Distance to the site's neighbours, density of states near the Fermi level, change in volume per atom and substitution energy of indium-doped crystals: calculated values

Using VASP 6.6.1 and PBE, we determined the distance to the site's neighbours, density of states near the Fermi level, change in volume per atom and substitution energy of 8 indium-doped crystals. The table summarizes these results.

```
crystal     crystal structure                      defect  mean distance to neighbours (Å)  DOS within 0.4 eV of the Fermi level (states/eV per atom)  change in volume (%)  substitution energy (eV)
LaNi2SiSn                I4mm  In-doped, cell of 25 atoms                             2.74                                                      0.683                 2.770                      0.50
Zr3Cu4Si2               P-62m  In-doped, cell of 27 atoms                             2.61                                                      0.436                 2.469                      2.00
Nb2MoCN2                P-6m2  In-doped, cell of 24 atoms                             2.31                                                      0.383                 2.257                      3.82
MoN                  P6_3/mmc  In-doped, cell of 32 atoms                             2.37                                                      0.405                 2.004                      3.07
IrWO4                    Cmmm  In-doped, cell of 24 atoms                             2.18                                                      0.368                 1.704                      1.07
CaBe2Ge2               P4/nmm  In-doped, cell of 30 atoms                             2.53                                                      0.162                 1.515                      0.70
Si4Ge5Sn2C                 Cm  In-doped, cell of 24 atoms                             2.26                                                      0.153                −0.372                      0.05
LiTlPd2                I4/mmm  In-doped, cell of 32 atoms                             2.84                                                      0.278                −0.491                     −0.82
```

Among these crystals, the density of states near the Fermi level was highest for In-doped LaNi2SiSn, with 0.683 states/eV per atom, and lowest for In-doped Si4Ge5Sn2C, with 0.153 states/eV per atom. Across the table, the change in volume per atom and the density of states near the Fermi level mostly increased together. One deviation concerned In-doped Nb2MoCN2 and In-doped MoN. Although In-doped Nb2MoCN2 had the larger change in volume per atom, with 2.257 % against 2.004 %, its density of states near the Fermi level (0.383 states/eV per atom) was lower than that of In-doped MoN (0.405 states/eV per atom).